Calculations with PBE+D3(BJ) in CP2K 2026.2 yielded the band gaps of 12 crystals of space group Cm that contain nitrogen, which are listed below. All structures used here were relaxed beforehand with PBEsol. The mean atomic mass is not a calculated quantity but follows directly from the chemical formula. With PBE+D3(BJ), calculated band gaps are typically lower than their measured counterparts.

| crystal | mean atomic mass (u) | band gap (eV) |
|---|---|---|
| Ga2InN3 | 49.38 | 0.76 |
| InAlN2 | 42.45 | 1.61 |
| Al2GaB3N6 | 20.01 | 4.19 |
| AlBN2 | 16.45 | 5.06 |
| Al2Ga3InN6 | 38.50 | 1.78 |
| Al3GaIn2N6 | 38.70 | 1.63 |
| AlGa2N3 | 34.74 | 2.42 |
| AlBPN | 20.69 | 0.00 |
| SiGeSnN4 | 39.35 | 1.26 |
| Al2GaInN4 | 36.82 | 1.79 |
| AlGaB2N4 | 21.79 | 4.02 |
| Ga5InN6 | 45.62 | 1.28 |

Of all entries, AlBN2 shows the largest band gap, 5.06 eV, and AlBPN the smallest, 0.00 eV. For most of the crystals, a larger band gap goes together with a lower mean atomic mass. Not all crystals follow this pattern. The band gap is larger for Al3GaIn2N6 (1.63 eV) than for AlBPN (0.00 eV), whereas the mean atomic mass of Al3GaIn2N6 (38.70 u) is higher than that of AlBPN (20.69 u). For the 4 crystals that contain boron, the mean band gap amounts to 3.32 eV. The remaining crystals average 1.57 eV.